Calculations with PET-OMAD-S, performed in UPET, yield the entropy at 298 K and Poisson's ratio of the 7 crystals that contain nickel listed below.

```json
[
  {"crystal": "TaInNi2 (Heusler)", "entropy at 298 K (J/(K·mol of atoms))": 38, "Poisson's ratio": 0.367},
  {"crystal": "Al2NiMo (Heusler)", "entropy at 298 K (J/(K·mol of atoms))": 28, "Poisson's ratio": 0.361},
  {"crystal": "LuNi2B2C (I4/mmm)", "entropy at 298 K (J/(K·mol of atoms))": 21, "Poisson's ratio": 0.328},
  {"crystal": "ScHfNi4Si4 (Cmmm)", "entropy at 298 K (J/(K·mol of atoms))": 25, "Poisson's ratio": 0.326},
  {"crystal": "LuNi2 (cubic Laves)", "entropy at 298 K (J/(K·mol of atoms))": 36, "Poisson's ratio": 0.312},
  {"crystal": "ZrHfNi2Sn2 (P-4m2)", "entropy at 298 K (J/(K·mol of atoms))": 33, "Poisson's ratio": 0.264},
  {"crystal": "ZrTiNi2Sn2 (P-4m2)", "entropy at 298 K (J/(K·mol of atoms))": 31, "Poisson's ratio": 0.259}
]
```

With respect to the Poisson's ratio, the extremes are TaInNi2 at 0.367 and ZrTiNi2Sn2 at 0.259. For the crystals in the table, the entropy at 298 K does not follow the Poisson's ratio in any evident way.